Calculated volume per atom and Young's modulus for crystals of four elements

We ran PET-OMAD-S calculations in UPET 0.3.1 for 15 crystals of four elements, and the table gives their volume per atom and Young's modulus.

| crystal | structure | volume per atom (Å³) | Young's modulus (GPa) |
|---|---|---|---|
| Hf2Ti2C3N | R-3m | 10.92 | 425 |
| Li2TaNbO6 | P4/m | 11.27 | 241 |
| YScAl4N6 | Cm | 11.94 | 201 |
| ScAl2InN4 | Cm | 12.59 | 173 |
| Ga3In4As2P5 | R3m | 23.90 | 86 |
| Al2GaInSe6 | R3 | 21.75 | 74 |
| Li2PbAsN | P4/mmm | 15.99 | 71 |
| Ga2In4Sb5As | P3m1 | 31.48 | 55 |
| AlIn3Sb3N | Pmm2 | 27.34 | 55 |
| AlGaIn2S6 | P1 | 23.77 | 43 |
| MgCdSeS | I2_12_12_1 | 25.28 | 40 |
| Mg2CdHgSe4 | Pmm2 | 27.27 | 36 |
| Na2Cd3Se3S | R3m | 26.84 | 34 |
| Hg4Te2SeS | P3m1 | 30.75 | 33 |
| CsRbSnI6 | F-43m | 42.17 | 16 |

In most pairs, the crystal with the higher Young's modulus has the smaller volume per atom. An exception appears with Ga2In4Sb5As (Young's modulus 55 GPa, volume per atom 31.48 Å³) and Na2Cd3Se3S (Young's modulus 34 GPa, volume per atom 26.84 Å³): the crystal with the higher Young's modulus, Ga2In4Sb5As, has the larger volume per atom. The 5 crystals that contain nitrogen have a mean Young's modulus of 185 GPa. The others average 66 GPa.